**Calculated density of states near the Fermi level and net spin moment per atom of crystals of space group R-3m**

Below are 7 crystals of space group R-3m with their density of states near the Fermi level and net spin moment per atom, all calculated with PBE using GPAW.

```
crystal     DOS within 0.2 eV of the Fermi level (states/eV per atom)  net moment per atom (μB)
Al4CoNi2Ru                                                      0.462                      0.16
Mn2CdFe4Sn                                                      1.288                      1.76
MgCoO2                                                          0.675                      0.75
Fe3SnPb                                                         0.569                      1.28
Mn2CdFe4Ge                                                      1.374                      1.35
Mn2InNi4Sb                                                      0.647                      1.03
Mn2CdFe4Pb                                                      1.200                      1.83
```

Mn2CdFe4Pb has the largest net spin moment per atom in the table, 1.83 μB. Al4CoNi2Ru has the smallest net spin moment per atom, 0.16 μB. Where the net spin moment per atom is larger, the density of states near the Fermi level tends to be higher as well. Compare Fe3SnPb and MgCoO2: Fe3SnPb has the larger net spin moment per atom (1.28 μB, 0.75 μB), but the lower density of states near the Fermi level (0.569 states/eV per atom, 0.675 states/eV per atom). Likewise, Mn2CdFe4Pb has a larger net spin moment per atom than Mn2CdFe4Ge, 1.83 μB compared with 1.35 μB, and still its density of states near the Fermi level is lower, 1.200 states/eV per atom compared with 1.374 states/eV per atom. The 4 crystals that contain iron have a mean net spin moment per atom of 1.56 μB, the others one of 0.65 μB.